Table of lattice parameter a, refractive index and static permittivity for crystals of space group R-3c

For 12 crystals of space group R-3c, the lattice parameter a, refractive index and static permittivity were computed with r2SCAN, using the unnamed code. The results are given in the table.

```
crystal  a (Å)  long-wavelength refractive index  static relative permittivity
ZnCO3     4.65                              1.80                          9.65
Al2O3     4.76                              1.75                          9.94
Ga2O3     4.98                              2.00                         14.14
CaCO3     5.00                              1.62                          8.44
YAlO3     5.26                              1.99                         43.26
InF3      5.30                              1.49                          6.06
Mg3N2     5.39                              2.32                         11.78
In2O3     5.51                              2.11                         12.11
LaGaO3    5.53                              2.16                         30.75
ScF3      5.69                              1.46                          7.46
SrHfO3    5.80                              2.02                         49.85
Ca3N2     6.16                              2.45                         15.47
```

Of all the crystals listed, SrHfO3 has the highest static permittivity, at 49.85. The lowest value belongs to InF3, at 6.06. Crystals with a higher refractive index mostly have a higher static permittivity as well, though this is a tendency and not a strict rule.

Compare Mg3N2 with YAlO3. Although Mg3N2 has the higher refractive index (2.32 versus 1.99), its static permittivity of 11.78 is lower than the 43.26 of YAlO3. Down the group, the static permittivity shows no steady trend: Al2O3 9.94, Ga2O3 14.14, In2O3 12.11. With refractive indices of 2.00 and 2.02, Ga2O3 and SrHfO3 are hardly different in this respect. Their static permittivities, 14.14 and 49.85, are clearly apart.